# Table of computed minimum direct gaps for crystals that contain titanium

We compute the minimum direct gaps of 16 crystals that contain titanium with PBEsol, using VASP 6.6.1, and collect the results in the table below. All calculations use structures that we first relax with PBE. We derive the mean atomic mass from each formula, independently of the calculations.

| crystal | structure | mean atomic mass (u) | minimum direct gap (eV) |
|---|---|---|---|
| HfTiO4 | C2/m | 48.39 | 2.96 |
| TiSiO4 | I4_1md | 23.32 | 1.50 |
| HfTiO4 | I-4m2 | 48.39 | 2.40 |
| Ti2Sn3O10 | Cmmm | 40.79 | 1.53 |
| ZrTi2Pb3O9 | Cmm2 | 63.50 | 2.85 |
| TiSi2SnO8 | Cmmm | 29.23 | 1.73 |
| TiSiPb2O6 | P4/mmm | 58.63 | 1.48 |
| Zr3TiO8 | Pmm2 | 37.46 | 2.72 |
| RbNaTiF6 | F-43m | 30.03 | 4.78 |
| Ti2ZnGeO6 | R3 | 32.97 | 1.94 |
| TiSi5C6 | P3m1 | 21.70 | 1.45 |
| HfTiS4 | Pc | 59.10 | 0.61 |
| TiGeO4 | I4_1md | 30.75 | 1.26 |
| Zr2HfTiS8 | P-4m2 | 55.44 | 0.30 |
| SrTiO3 | I4/mcm | 36.70 | 1.85 |
| Zr3TiO8 | P-4m2 | 37.46 | 2.28 |

With 4.78 eV, RbNaTiF6 reaches the largest minimum direct gap of the set. Zr2HfTiS8 marks the other end with 0.30 eV. The entries do not reveal a consistent dependence of the minimum direct gap on the mean atomic mass.